## Minimum direct gaps calculated for crystals that contain oxygen

The following table gives the minimum direct gaps of 13 crystals that contain oxygen, as calculated in FLEUR MaX-R8.1 with PW91. Before these calculations, the structures were relaxed with r2SCAN. The mean atomic mass is taken from the formula of each crystal and was not calculated.

```
crystal                    minimum direct gap (eV)  mean atomic mass (u)
NaCoO2 (R-3m)                                 1.08                    28
MgCdGeSnO6 (R3)                               1.75                    42
NaLaTi2O6 (Fm-3m)                             1.83                    35
CeO2 (fluorite)                               2.03                    57
Hf2Pb3O7 (I4/mmm)                             2.11                    91
AlInO3 (R-3c)                                 2.22                    38
HfPbO3 (cubic perovskite)                     2.48                    87
ZrTiPb2O6 (Fm-3m)                             2.53                    65
NaLaHf2O6 (Fm-3m)                             2.77                    61
HfTiO4 (P4/nbm)                               3.02                    48
La2O3 (P-3m1)                                 3.97                    65
Y3ScO6 (R-3)                                  4.66                    41
BeO (P4_2/mnm)                                7.31                    13
```

Of the crystals in the table, BeO has the largest minimum direct gap, at 7.31 eV, and NaCoO2 has the smallest, at 1.08 eV. The mean atomic mass does not follow the minimum direct gap in any clear way across this set.